For 12 films with (110) faces that contain platinum, the surface energy, density of states near the Fermi level and work function were calculated with PBEsol, using GPAW 26.7.0, and the results are collected in the following table.

```
crystal,crystal structure,film,surface energy (J/m²),DOS within 0.2 eV of the Fermi level (states/eV per atom),work function (eV)
PdPt(110),P4/mmm,13.6 Å,2.1,1.82,5.52
MnCoNiPt(110),Pmm2,4.3 Å,2.1,1.27,5.02
FePt2Mo(110),P4/mmm,3.8 Å,2.6,0.87,4.95
CuPtO2(110),Pmna,4.9 Å,1.4,0.65,5.12
NiPtSi(110),half-Heusler,7.8 Å,1.8,0.53,5.06
CdPtPb(110),half-Heusler,11.5 Å,0.9,0.52,4.34
YCdPt(110),I4mm,12.9 Å,1.0,0.49,3.88
SrPdPtAs2(110),P4/nmm,8.9 Å,0.8,0.45,3.98
ZnCdPt2(110),P4/mmm,8.2 Å,1.6,0.35,4.64
Li2GaPt(110),F-43m,4.2 Å,0.9,0.33,3.51
GaPt(110),P2_13,6.9 Å,1.4,0.32,4.51
NiPtSiGe(110),Pmm2,4.7 Å,0.8,0.29,4.87
```

PdPt(110) stands at the upper end of the range, with a density of states near the Fermi level of 1.82 states/eV per atom, and NiPtSiGe(110) at the lower end, with 0.29 states/eV per atom. A higher density of states near the Fermi level is, for the most part, accompanied by a higher surface energy.

CdPtPb(110) departs from this tendency. Its density of states near the Fermi level is higher than that of ZnCdPt2(110) (0.52 states/eV per atom against 0.35 states/eV per atom), yet its surface energy is lower (0.9 J/m² against 1.6 J/m²). NiPtSi(110) and CdPtPb(110) have nearly the same density of states near the Fermi level, 0.53 states/eV per atom and 0.52 states/eV per atom, yet clearly different values of surface energy, 1.8 J/m² and 0.9 J/m².